The table lists maximum atomic spin moment and maximum gap near the Fermi level for 6 point defects in crystals that contain antimony, calculated with LDA in CP2K. All structures had been relaxed with PBE+D3(BJ) before these calculations.

\begin{tabular}{lrrrr}
\hline
crystal & crystal structure & defect & max. spin moment of an atom (μB) & max. gap near the Fermi level (eV) \\
\hline
AgSbBr4 & P2/m & Ag vacancy, cell of 23 atoms & 0.2 & 1.36 \\
BiSbBr6 & R3 & Si-doped, cell of 32 atoms & 0.4 & 1.09 \\
Sb2SeSI2 & Pmn2\_1 & Sb vacancy (5-fold site), cell of 23 atoms & 0.3 & 0.62 \\
Bi3SbTe4Se2 & R3m & Mn-doped, cell of 30 atoms & 4.2 & 0.36 \\
Sb2Se3 & Pnma & 12.5\% Ti & 0.9 & 0.27 \\
ScSb3Te6 & R3m & Te vacancy (site 3 of 6), cell of 29 atoms & 0.0 & 0.22 \\
\hline
\end{tabular}

The maximum atomic spin moment is largest for Mn-doped Bi3SbTe4Se2 (4.2 μB) and smallest for the Te vacancy in ScSb3Te6 (0.0 μB). Sorting the entries by maximum gap near the Fermi level does not bring the maximum atomic spin moment into any clear order.